All values in the following table come from PBE+D3(BJ) calculations in the unnamed plane-wave code and give the outward shift of the neighbours and maximum shift of a host atom of 17 selenium vacancies in crystals that contain selenium.

```
crystal      crystal structure                                                                                defect  mean outward shift of neighbours (Å)  max. shift of a host atom (Å)
AuSe                      C2/m                                                          Se vacancy, cell of 35 atoms                                 -0.66                            1.7
PtSnSe2S2                   Pm                                  Se vacancy (next to 1 Pt and 2 Sn), cell of 23 atoms                                  0.04                            0.8
Sn2TeSeS2                 P3m1                                            Se vacancy (site 2 of 2), cell of 35 atoms                                  0.07                            0.6
Ga2TeSe                  P-6m2                                                          Se vacancy, cell of 31 atoms                                 -0.11                            0.5
TaW2SnSe3S5               P3m1                                           Se vacancy (next to 3 Ta), cell of 47 atoms                                  0.16                            0.4
ZrSe2                CdI2 type                                                          Se vacancy, cell of 23 atoms                                  0.33                            0.4
Hf2Te2SeS                   Cm                                                          Se vacancy, cell of 35 atoms                                  0.34                            0.3
TiSe2                CdI2 type                                                          Se vacancy, cell of 26 atoms                                  0.28                            0.3
Al8Se7S                     Cm                                            Se vacancy (site 3 of 7), cell of 31 atoms                                 -0.27                            0.3
InSe                  P6_3/mmc                Se vacancy, −4.5% biaxial strain in the (0001) plane, cell of 31 atoms                                 -0.27                            0.3
GaIn3Se2S2                P3m1  Se vacancy (site 2 of 2), +1.5% biaxial strain in the (0001) plane, cell of 31 atoms                                 -0.26                            0.3
Ga3InSe4                  P3m1                                            Se vacancy (site 2 of 4), cell of 31 atoms                                 -0.16                            0.2
Se                      P3_121                                                          Se vacancy, cell of 26 atoms                                 -0.12                            0.2
TaMoSe4                  P-6m2                                           Se vacancy (next to 3 Ta), cell of 23 atoms                                 -0.11                            0.1
Bi4Te2Se                  R-3m                                                          Se vacancy, cell of 27 atoms                                 -0.11                            0.1
WSeS                        Pm                                            Se vacancy (site 2 of 4), cell of 23 atoms                                 -0.06                            0.1
Mo4TeSe7                  P3m1                                            Se vacancy (site 3 of 7), cell of 47 atoms                                 -0.04                            0.0
```

Looking at the outward shift of the neighbours, the values span from -0.66 Å for the Se vacancy in AuSe to 0.34 Å for the Se vacancy in Hf2Te2SeS. We could not find any clear connection between the outward shift of the neighbours and the maximum shift of a host atom in these crystals.